For 19 crystals of two elements, Drude plasma energy and density of states near the Fermi level were calculated with r2SCAN, using the unnamed plane-wave code.

\begin{tabular}{lrrr}
\hline
crystal & structure & Drude plasma energy (eV) & DOS within 0.2 eV of the Fermi level (states/eV per atom) \\
\hline
TaC2 & P6/mmm & 10.033 & 0.4 \\
Al3Ag & Cmmm & 9.684 & 0.3 \\
AlCu3 & I4/mmm & 8.642 & 0.3 \\
AuSn & P2\_1/m & 8.460 & 0.4 \\
Al2Au & antifluorite & 7.700 & 0.3 \\
NbMo3 & Immm & 7.601 & 0.5 \\
CuRu & WC type & 7.355 & 1.2 \\
MoB & WC type & 6.909 & 0.9 \\
Ag2B & Pnnm & 6.547 & 0.4 \\
IrSn & NiAs type & 6.442 & 0.4 \\
NbRu2 & I4/mmm & 5.944 & 0.7 \\
NiI & rock salt & 5.817 & 0.8 \\
Ti3W & P4/mmm & 5.543 & 1.7 \\
CuPt3 & I4/mmm & 5.017 & 1.2 \\
TiCu & P4/nmm & 4.315 & 0.6 \\
ZrH & P4\_2/mmc & 3.900 & 0.4 \\
Ti3In & P4/mmm & 3.702 & 1.3 \\
ZrC & rock salt & 3.220 & 0.1 \\
YP & rock salt & 1.724 & 0.1 \\
\hline
\end{tabular}

The highest Drude plasma energy belongs to TaC2 (10.033 eV), the lowest to YP (1.724 eV). In this table the density of states near the Fermi level and the Drude plasma energy show no clear relation. Among the 3 crystals that contain aluminium, the mean Drude plasma energy is 8.675 eV. Among the others it is 5.783 eV.